The table lists energy above the bulk and mean nearest-neighbour distance for 14 sheets that contain sulfur. All values were calculated with rev-vdW-DF2 in VASP.

| crystal | form | energy above the bulk (J/m²) | mean nearest-neighbour distance (Å) |
|---|---|---|---|
| Zn2In2S5 | 2 layers | 0.780 | 2.4044 |
| Ge4Te2SeS | single layer | 0.500 | 2.5788 |
| GeSnTeS | single layer | 0.466 | 2.6494 |
| Ge3SnAsS2Cl | 2 layers | 0.439 | 2.4960 |
| TaMoS4 | 2 layers | 0.428 | 2.4305 |
| NbS2 | 5 layers | 0.412 | 2.4767 |
| PtS2 | 2 layers | 0.407 | 2.3977 |
| Pt3Se4S2 | 2 layers | 0.399 | 2.4549 |
| WMoSeS3 | single layer | 0.369 | 2.4284 |
| WMoTe2S2 | 3 layers | 0.337 | 2.5131 |
| BiSb3Te3S3 | 2 layers | 0.326 | 2.8472 |
| Sn3Se5S | 2 layers | 0.300 | 2.6822 |
| ZnPS3 | 2 layers | 0.297 | 2.1469 |
| In6Se5S | single layer | 0.256 | 2.6369 |

Knowing the mean nearest-neighbour distance of a crystal here says little about its energy above the bulk. Zn2In2S5 and PtS2 have nearly the same mean nearest-neighbour distance: 2.4044 Å and 2.3977 Å. Their energies above the bulk differ clearly: 0.780 J/m² and 0.407 J/m².